Densities of states near the Fermi level of crystals that contain indium

Calculated densities of states near the Fermi level for 8 crystals that contain indium (PBEsol, the unnamed code). Mean atomic masses were taken from the formulae and are not outputs of the runs.

```
crystal,structure,mean atomic mass (u),DOS within 0.2 eV of the Fermi level (states/eV per atom)
YInPt2As,P4/nmm,133.8,0.6
Li4ZnIn2Co,R3m,47.7,0.5
In2PCl,R-3m,74.0,0.4
In2Cu,P4/mmm,97.7,0.3
AlInSbAs3,Imm2,81.4,0.3
In2B3As2P3,R3m,50.5,0.3
HfIn3N4,Pm-3m,72.4,0.3
In4SbPN2,Cm,80.0,0.2
```

YInPt2As has the highest density of states near the Fermi level, at 0.6 states/eV per atom. In4SbPN2 has the lowest, at 0.2 states/eV per atom. Between the density of states near the Fermi level and the mean atomic mass there is no clear connection in this set.

Not all of these crystals need be possible to make. The calculations do not settle that, and some exist only on paper.